On the density of states near the Fermi level and maximum shift of a host atom of point defects in crystals that contain lithium

The following table lists 10 point defects in crystals that contain lithium together with their density of states near the Fermi level and maximum shift of a host atom, values that were obtained from PBEsol calculations carried out in VASP.

\begin{tabular}{lrrrr}
\hline
crystal & crystal structure & defect & DOS within 0.4 eV of the Fermi level (states/eV per atom) & max. shift of a host atom (Å) \\
\hline
Li2FeNiO4 & I-4m2 & Ni vacancy, cell of 31 atoms & 0.388 & 0.132 \\
Li3FeN2 & Ibam & Fe vacancy, cell of 23 atoms & 0.336 & 0.414 \\
Li4Ag2BiSb & P4/nmm & Bi-on-Sb antisite, cell of 32 atoms & 0.174 & 0.076 \\
LiPd2Ge & Heusler & Pd-on-Ge antisite, cell of 32 atoms & 0.441 & 0.107 \\
Li & R-3m & Li vacancy (site 2 of 2), cell of 47 atoms & 0.473 & 0.050 \\
Li3Au & Fm-3m & Li-on-Au antisite, cell of 32 atoms & 0.347 & 0.100 \\
LiInCuAu & F-43m & Cu-on-Li antisite, cell of 32 atoms & 0.274 & 0.025 \\
LiAl2Rh & Heusler & Al vacancy, cell of 31 atoms & 0.372 & 0.278 \\
Li2InNi & F-43m & In-on-Li antisite (next to 4 In and 4 Li), cell of 32 atoms & 0.418 & 0.135 \\
LiC6 & P6/mmm & C vacancy, −3\% biaxial strain in the (0001) plane, cell of 41 atoms & 0.151 & 1.274 \\
\hline
\end{tabular}

Within this set, the Li vacancy in Li has the highest density of states near the Fermi level, at 0.473 states/eV per atom, whereas the C vacancy in LiC6 has the lowest density of states near the Fermi level, at 0.151 states/eV per atom. No clear relation between the density of states near the Fermi level and the maximum shift of a host atom emerges from these results.